Defect formation energy and maximum shift of a host atom for a set of point defects in crystals that contain carbon

Listed below are the calculated defect formation energy and maximum shift of a host atom of 9 point defects in crystals that contain carbon. The calculations were done with PBEsol in GPAW 26.7.0.

```
crystal,crystal structure,defect,defect formation energy (eV),max. shift of a host atom (Å)
Si15C,Amm2,"Si vacancy (site 7 of 11), cell of 31 atoms",3.02,0.6
Ti4AlGaC2,P-6m2,"Ti-on-Al antisite, cell of 32 atoms",1.26,0.0
Si5C,P3m1,"Si vacancy (site 2 of 5), cell of 23 atoms",1.67,0.4
ZrTa2C3,P2/m,"Ta vacancy (site 1 of 3), cell of 23 atoms",5.97,0.1
Si2GeC,R3m,"C-on-Ge antisite, cell of 28 atoms",-0.52,0.4
GeSiC2,R3m,"Ge-on-C antisite (next to 1 Ge and 3 Si), cell of 28 atoms",3.01,0.3
Si4GeC3,Amm2,"Cu interstitial, cell of 33 atoms",2.40,0.9
SiC,P6_3mc,"Si interstitial, cell of 49 atoms",8.75,0.2
ScTaC2,P6_3/mmc,"Ta-on-Sc antisite, cell of 32 atoms",-0.50,0.1
```

The defect formation energy does not follow the maximum shift of a host atom in any obvious way here. The defect formation energy ranges from −0.52 eV for the C-on-Ge antisite in Si2GeC to 8.75 eV for the Si interstitial in SiC.